Table of density of states near the Fermi level, distance to the site's neighbours and change in volume per atom for point defects in crystals that contain carbon

For 16 point defects in crystals that contain carbon, the density of states near the Fermi level, distance to the site's neighbours and change in volume per atom were calculated at the r2SCAN level using VASP. The results are collected in the following table.

```
crystal     crystal structure                      defect  DOS within 0.4 eV of the Fermi level (states/eV per atom)  mean distance to neighbours (Å)  change in volume (%)
V2CN                   P4/mmm   P-doped, cell of 32 atoms                                                      0.658                            2.283                 3.685
Hf3CN2                 P6_322                    8.33% Se                                                      0.240                            2.492                 3.521
Zr3HfCN3                 Pmmm  Mo-doped, cell of 32 atoms                                                      0.257                            2.337                -0.728
Sc2C                CdI2 type  Hf-doped, cell of 27 atoms                                                      0.750                            2.204                -0.693
TaNbC2                   R-3m                     6.25% N                                                      0.319                            2.295                -0.162
Nb2AlC                   R-3m                      25% Ga                                                      0.503                            3.012                -0.336
Ti3GeC2              P6_3/mmc                    5.56% Zr                                                      0.299                            2.220                 1.438
Hf3TiAl2C2               P3m1   W-doped, cell of 32 atoms                                                      0.317                            2.128                -0.766
Mo2C                     Pbcn                    12.5% Si                                                      0.581                            2.336                 4.075
Ti5C2N3                  C2/m                     16.7% B                                                      0.289                            2.172                 1.738
Si3Ge5C2                   Cm                      10% Sb                                                      0.099                            2.590                 2.710
Nb4C3N                  P-6m2                       25% W                                                      0.512                            2.211                -2.647
VC                  rock salt  Zr-doped, cell of 32 atoms                                                      0.519                            2.184                 3.023
SiGe2C                    R3m                      25% Ga                                                      0.145                            2.255                 1.999
Hf2Nb2PC2N             I4/mmm   F-doped, cell of 32 atoms                                                      0.411                            2.531                 1.488
ZrTiC2                   R-3m                       25% W                                                      0.235                            2.196                -0.597
```

Knowing the density of states near the Fermi level of a crystal in this table says little about its distance to the site's neighbours. Of all entries, Hf-doped Sc2C has the highest density of states near the Fermi level (0.750 states/eV per atom) and Si3Ge5C2 with 10% Sb the lowest (0.099 states/eV per atom). For the 3 entries that contain germanium, the density of states near the Fermi level averages 0.181 states/eV per atom. For all other entries it averages 0.430 states/eV per atom.